# Crystals that contain gallium: calculated band gaps

Calculations with VASP 6.6.1 at the B3PW91 level supply the band gaps of the 9 crystals that contain gallium assembled in the table. The crystal structures used here had previously been relaxed with r2SCAN. Unlike the other entries, the mean atomic mass is taken from the formula rather than from the calculations.

| crystal | mean atomic mass (u) | band gap (eV) |
|---|---|---|
| Ga2Te3 (Imm2) | 104.45 | 1.3 |
| Ga4SbAs3 (P6_3mc) | 78.18 | 1.2 |
| Ga2Se3 (Imm2) | 75.27 | 1.9 |
| GaIn5P6 (P3m1) | 69.14 | 1.6 |
| Ga4SbP3 (P6_3mc) | 61.70 | 1.7 |
| GaIn5N6 (P3m1) | 60.66 | 1.2 |
| Ga2S3 (Imm2) | 47.13 | 2.9 |
| Ga2O3 (C2/m) | 37.49 | 4.4 |
| LiGaO2 (I4_1/amd) | 27.17 | 5.4 |

The band gap drops at each step through Ga2S3 2.9 eV, Ga2Se3 1.9 eV, Ga2Te3 1.3 eV, a series in which only one element moves down its group. On the whole, the mean atomic mass and the band gap move in opposite directions: where the mean atomic mass is higher, the band gap is usually smaller. One pair that goes against it is Ga2Se3 and GaIn5N6. Although Ga2Se3 has the higher mean atomic mass, 75.27 u compared with 60.66 u, its band gap of 1.9 eV is larger than the 1.2 eV of GaIn5N6.